**Overview of mean nearest-neighbour distance and transverse speed of sound for crystals that contain aluminium**

I've put the mean nearest-neighbour distance and transverse speed of sound of 13 crystals that contain aluminium into the table below. The figures come from SevenNet-0 calculations run in SevenNet.

```
crystal,structure,mean nearest-neighbour distance (Å),transverse speed of sound (km/s)
AlGa2SbAs2,P3m1,2.509,2.16
TiAlCoIr,P4mm,2.555,2.26
Sc2Al3InCd3O12,Cm,2.001,2.67
Al2In3AsP4,Cm,2.457,2.68
Ca4Li7Al,P2/m,3.077,2.71
YAl3,Cu3Au type,3.015,2.92
Al4As3P,P3m1,2.439,3.25
TiNbAlC,P-6m2,2.336,3.29
LuAlGa2O6,R3,1.948,3.29
Al3BiO6,R3,1.934,3.65
AlGaInN3,Cm,1.971,3.83
LiMgAlF6,P-31c,1.876,3.97
ScAl3O6,R-3,1.902,5.23
```

ScAl3O6 has the highest transverse speed of sound in the table, at 5.23 km/s, and AlGa2SbAs2 the lowest, at 2.16 km/s. If you compare two crystals, the one with the larger mean nearest-neighbour distance usually has the lower transverse speed of sound. Ca4Li7Al goes against this: its mean nearest-neighbour distance is larger than that of AlGa2SbAs2 (3.077 Å against 2.509 Å), yet its transverse speed of sound is higher (2.71 km/s against 2.16 km/s). Compare LiMgAlF6 and ScAl3O6: nearly equal in mean nearest-neighbour distance (1.876 Å, 1.902 Å), yet clearly apart in transverse speed of sound (3.97 km/s, 5.23 km/s).